Here are calculated values for 7 crystals of two elements, covering degree of spin polarisation near the Fermi level, mean nearest-neighbour distance and net spin moment per atom, obtained with PBEsol using GPAW. Unlike the other columns, the mean atomic mass is simply worked out from the formula.

```
crystal    structure  mean atomic mass (u)  degree of spin polarisation (%)  mean nearest-neighbour distance (Å)  net moment per atom (μB)
CoAs        wurtzite                    67                             28.0                               2.2831                       0.2
CuRh2         I4/mcm                    90                              2.8                               2.4206                       0.5
MnPt5           Cmmm                   172                             24.0                               2.7143                       0.7
NiO      zinc blende                    37                             44.4                               1.9082                       0.9
Co3Pt2         P-3m1                   113                             36.2                               2.5019                       1.1
Fe3Sn     Cu3Au type                    72                             48.4                               2.6507                       1.6
MnS         wurtzite                    43                             47.8                               2.3970                       2.4
```

As a rough rule in this table, the mean nearest-neighbour distance is larger for crystals whose mean atomic mass is higher, although not every pair follows it. The trend breaks for CoAs relative to MnS, where a higher mean atomic mass (67 u rather than 43 u) comes with a mean nearest-neighbour distance that is smaller, namely 2.2831 Å rather than 2.3970 Å. The mean nearest-neighbour distance spans from 1.9082 Å for NiO up to 2.7143 Å for MnPt5.